# Calculated densities of states near the Fermi level of crystals that contain tellurium

Calculations with LDA (VWN) in FLEUR MaX-R8.1 yielded the densities of states near the Fermi level of 9 crystals that contain tellurium, which are listed below. The structures entering these calculations had been optimized with rev-vdW-DF2. The values of the mean atomic mass derive from the formula of each crystal, not from the calculations.

```
crystal,structure,mean atomic mass (u),DOS within 0.2 eV of the Fermi level (states/eV per atom)
ReTeSe,P-6m2,130.9,0.983
TaCrTe4,P-6m2,123.9,0.857
Bi2Te,P4/nmm,181.9,0.629
TaWTe4,P-6m2,145.9,0.560
TaMoTe4,P-6m2,131.2,0.550
CoTe2,CdI2 type,104.7,0.524
Ga2Ge2Te5,P-3m1,102.5,0.385
Sc2Te2Se,R-3m,84.8,0.090
SnTe,Pnma,123.2,0.026
```

There is a tendency for the density of states near the Fermi level to increase along with the mean atomic mass: crystals with a higher mean atomic mass mostly have a higher density of states near the Fermi level. One departure from the trend involves Bi2Te and ReTeSe: Bi2Te has the higher mean atomic mass of the two (181.9 u versus 130.9 u) but the lower density of states near the Fermi level (0.629 states/eV per atom versus 0.983 states/eV per atom). TaWTe4 and TaCrTe4 likewise do not follow the tendency. With 145.9 u, the mean atomic mass of TaWTe4 is higher than the 123.9 u of TaCrTe4, but its density of states near the Fermi level (0.560 states/eV per atom) is lower than that of TaCrTe4 (0.857 states/eV per atom). Descending the group, the density of states near the Fermi level shows no consistent direction (TaCrTe4 0.857 states/eV per atom, TaMoTe4 0.550 states/eV per atom, TaWTe4 0.560 states/eV per atom). The density of states near the Fermi level is highest for ReTeSe (0.983 states/eV per atom) and lowest for SnTe (0.026 states/eV per atom).